## Films that contain strontium: surface energy and mean nearest-neighbour distance

Below you'll find the surface energy and mean nearest-neighbour distance of 18 films that contain strontium. Everything was calculated in UPET at the PET-OMat-S level.

| crystal | crystal structure | film | surface energy (J/m²) | mean nearest-neighbour distance (Å) |
|---|---|---|---|---|
| SrBr2(100) | Pnma | 11.5 Å | 0.09 | 3.095 |
| SrZn2Sb2(11-20) | P-3m1 | 6.8 Å | 0.38 | 2.801 |
| Sr2CN2Cl2(010) | C2/m | 8.5 Å | 0.40 | 2.090 |
| SrGa2In2(010) | Imm2 | 7.3 Å | 0.47 | 2.912 |
| Sr3GaN3(0001) | P6_3/m | 13.4 Å | 0.47 | 2.206 |
| Sr2FeO4(001) | I4/mmm | 18.7 Å | 0.52 | 2.121 |
| SrNiAgAs2(100) | I-4m2 | 8.5 Å | 0.59 | 2.591 |
| SrPdPtAs2(110) | P4/nmm | 8.9 Å | 0.62 | 2.641 |
| SrGe2(11-20) | CdI2 type | 8.2 Å | 0.64 | 2.791 |
| SrSe(110) | rock salt | 15.4 Å | 0.70 | 3.086 |
| SrIn2Pt(001) | Cmcm | 16.0 Å | 0.74 | 2.887 |
| SrCuSb(11-20) | P6_3/mmc | 6.7 Å | 0.75 | 2.778 |
| Sr2AgPtAs2(11-20) | P-6m2 | 8.7 Å | 0.75 | 2.693 |
| SrCo2As2(101) | I4/mmm | 11.1 Å | 0.83 | 2.459 |
| SrZnPdSi2(100) | I-4m2 | 4.3 Å | 0.86 | 2.522 |
| SrBiClO2(100) | Cmcm | 8.5 Å | 0.87 | 2.418 |
| SrNi2Ge2(100) | I4/mmm | 6.3 Å | 0.93 | 2.496 |
| SrCo2P2(101) | I4/mmm | 3.5 Å | 1.12 | 2.326 |

Sorting by mean nearest-neighbour distance doesn't put surface energy in any recognisable order here.